## Calculated longitudinal speed of sound and maximum zone-centre phonon frequency without LO shift of crystals of three elements

This exercise uses calculated data for 10 crystals of three elements. The table gives longitudinal speed of sound and maximum zone-centre phonon frequency without LO shift, obtained with PBEsol in Quantum ESPRESSO 7.5.

\begin{tabular}{lrrr}
\hline
crystal & structure & longitudinal speed of sound (km/s) & max. phonon at Γ, no LO shift (cm⁻¹) \\
\hline
KTlI2 & P-3m1 & 2.155 & 114.23 \\
CsCdBr3 & cubic perovskite & 3.119 & 155.31 \\
Pb6SeS5 & P-3m1 & 3.610 & 231.03 \\
ZrNiGe & half-Heusler & 5.977 & 254.24 \\
TaCo2Ag & P4/mmm & 5.428 & 266.85 \\
Li2PbO3 & Cmc2\_1 & 3.805 & 593.40 \\
NaNbO2 & P6\_3/mmc & 7.069 & 688.03 \\
Al4PN3 & P3m1 & 9.145 & 752.45 \\
LiIO3 & P6\_3 & 4.002 & 781.99 \\
B3PN2 & Imm2 & 13.531 & 993.39 \\
\hline
\end{tabular}

The maximum zone-centre phonon frequency without LO shift and the longitudinal speed of sound go roughly hand in hand here. A higher maximum zone-centre phonon frequency without LO shift generally comes with a higher longitudinal speed of sound. Li2PbO3 and ZrNiGe run against this tendency. Although Li2PbO3 has the higher maximum zone-centre phonon frequency without LO shift (593.40 cm⁻¹, compared with 254.24 cm⁻¹ for ZrNiGe), its longitudinal speed of sound of 3.805 km/s is lower than the 5.977 km/s of ZrNiGe.